# Crystals that contain sodium: volume per atom and density

AM05 calculations in Quantum ESPRESSO 7.5 give the volume per atom and density of the 9 crystals that contain sodium listed here. Mean atomic masses are taken from the formulas, not from the calculations.

\begin{tabular}{lrrr}
\hline
crystal & volume per atom (Å³) & mean atomic mass (u) & density (g/cm³) \\
\hline
NaF (rock salt) & 12.95 & 21 & 2.692 \\
RbNaF2 (P4/mmm) & 19.13 & 37 & 3.178 \\
CsNaS (P4/nmm) & 30.31 & 63 & 3.432 \\
NaAlO2 (R-3m) & 9.63 & 20 & 3.533 \\
NaNbO3 (P4mm) & 12.49 & 33 & 4.358 \\
NaZnAs (half-Heusler) & 20.32 & 54 & 4.447 \\
Na2TaNbO6 (P4/mmm) & 12.36 & 42 & 5.585 \\
KNaTaNbO6 (Pmmm) & 12.56 & 43 & 5.711 \\
Na2HgSn (F-43m) & 23.76 & 91 & 6.383 \\
\hline
\end{tabular}

As a rule, where the mean atomic mass is higher, the volume per atom is larger too. Exceptions exist. For Na2TaNbO6, the mean atomic mass is 42 u and the volume per atom 12.36 Å³, for NaF they are 21 u and 12.95 Å³, so the mean atomic mass of Na2TaNbO6 is higher while its volume per atom is smaller. CsNaS has the largest volume per atom, 30.31 Å³, and NaAlO2 the smallest, 9.63 Å³.